### Distance to the site's neighbours, change in volume per atom, substitution energy and density of states near the Fermi level of niobium-doped crystals

Calculations with PBE in VASP provide the distance to the site's neighbours, change in volume per atom, substitution energy and density of states near the Fermi level of 8 niobium-doped crystals, which are given in the table below.

```
crystal    crystal structure                                                             defect  mean distance to neighbours (Å)  change in volume (%)  substitution energy (eV)  DOS within 0.4 eV of the Fermi level (states/eV per atom)
ReWO6                 P4/mmm                                         Nb-doped, cell of 32 atoms                             1.96                   0.9                    -0.815                                                        0.1
ZrTi2VC4                Pmmm                                         Nb-doped, cell of 32 atoms                             2.20                   1.5                    -0.540                                                        0.3
ZrTi2N3                 Immm                                         Nb-doped, cell of 30 atoms                             2.21                  -1.0                     1.120                                                        0.4
HfTi2MoN4               P3m1                                         Nb-doped, cell of 32 atoms                             2.23                  -0.6                     0.668                                                        0.5
Hf2TaWC3                 R3m                                         Nb-doped, cell of 28 atoms                             2.25                   0.1                     0.121                                                        0.5
Hf3Ge2                P4/mbm                                         Nb-doped, cell of 30 atoms                             2.78                  -0.7                     0.152                                                        0.6
HfOs                    R-3m  Nb-doped, +2% biaxial strain in the (111) plane, cell of 32 atoms                             2.81                  -0.3                     1.145                                                        0.2
TiAl6W                P4/mmm                                         Nb-doped, cell of 32 atoms                             2.81                   0.2                    -0.027                                                        0.3
```

Nb-doped HfOs shows the highest substitution energy in the table (1.145 eV), while the lowest belongs to Nb-doped ReWO6 (-0.815 eV). The substitution energy and the change in volume per atom tend to move in opposite directions: where the substitution energy is higher, the change in volume per atom is usually smaller. Not every pair follows this pattern. For Nb-doped HfOs the substitution energy is 1.145 eV and for Nb-doped Hf3Ge2 it is 0.152 eV, so Nb-doped HfOs has the higher substitution energy, yet the change in volume per atom of Nb-doped HfOs, -0.3 %, is larger than the -0.7 % of Nb-doped Hf3Ge2. Of the crystals in the table, 3 contain tungsten. Their mean substitution energy is -0.240 eV, and that of the others 0.509 eV. The energies listed are for neutral defects, where atoms are exchanged with the pure elements.